Bulk modulus, elastic constant C44, transverse speed of sound and density in a set of crystals that contain sulfur

Below are the bulk modulus, elastic constant C44, transverse speed of sound and density of 9 crystals that contain sulfur. All values were calculated with MACE-MPA-0 in MACE 0.3.16.

\begin{tabular}{lrrrrr}
\hline
crystal & structure & bulk modulus (GPa) & C44 (GPa) & transverse speed of sound (km/s) & density (g/cm³) \\
\hline
Y2Se2S & P-6m2 & 47.41 & 7 & 1.96 & 4.0 \\
In2CS & P3m1 & 41.53 & 9 & 1.84 & 5.4 \\
Hg5Se2S3 & R3m & 43.77 & 12 & 1.37 & 7.3 \\
CsPt2S3 & R-3m & 34.15 & 8 & 1.59 & 6.2 \\
LaSc2S4Br & P4/mmm & 53.41 & 7 & 2.27 & 3.0 \\
Li6CS & P-6m2 & 44.75 & 22 & 3.61 & 1.5 \\
ZnCdHgS3 & P3m1 & 53.83 & 15 & 1.84 & 5.4 \\
CdSnS3 & R-3 & 62.26 & 8 & 1.77 & 4.8 \\
Al2CuAgS4 & I-4 & 66.67 & 32 & 2.50 & 3.6 \\
\hline
\end{tabular}

The highest density belongs to Hg5Se2S3, at 7.3 g/cm³, while Li6CS has the lowest, at 1.5 g/cm³. As a tendency, the transverse speed of sound decreases as the density increases, so crystals with a higher density mostly show a lower transverse speed of sound. In2CS goes against this tendency: its density is higher than that of CdSnS3 (5.4 g/cm³ against 4.8 g/cm³), yet its transverse speed of sound is higher (1.84 km/s against 1.77 km/s).